This table contains 9 sheets that contain selenium together with their band gap and layer spacing. None of the values were taken from elsewhere, since I calculated all of them with r2SCAN+D4 in VASP.

| crystal | form | band gap (eV) | layer spacing (Å) |
|---|---|---|---|
| Bi3Se4 | 2 layers | 0.00 | 12.7477 |
| Bi2Sb2Te3Se3 | 2 layers | 0.60 | 10.1080 |
| Sb2TeSe2 | 2 layers | 0.77 | 9.9094 |
| Sb2TeSeS | 2 layers | 0.37 | 9.8290 |
| Sb2Se3 | 2 layers | 0.51 | 9.7307 |
| InSbSe3 | 2 layers | 0.58 | 9.5892 |
| InSe | 2 layers | 1.49 | 8.5144 |
| GaSe | 3 layers | 1.81 | 8.0456 |
| AlSe | 2 layers | 1.78 | 5.7110 |

At the top of the range for band gap is GaSe with 1.81 eV, and at the bottom is Bi3Se4 with 0.00 eV. As far as I can see, the layer spacing tends to be smaller where the band gap is larger, with some exceptions. An example that breaks the pattern is Bi2Sb2Te3Se3 compared with Sb2TeSeS. Its band gap (0.60 eV) is larger than that of Sb2TeSeS (0.37 eV), and still its layer spacing (10.1080 Å) is larger than the 9.8290 Å of Sb2TeSeS. The comparison of Sb2TeSe2 with Sb2Se3 breaks the tendency too: Sb2TeSe2 has a larger band gap, 0.77 eV rather than 0.51 eV, but a layer spacing that is larger, 9.9094 Å rather than 9.7307 Å. For the 5 crystals that contain antimony, I got a mean band gap of 0.57 eV, compared with 1.27 eV for all other crystals in the table.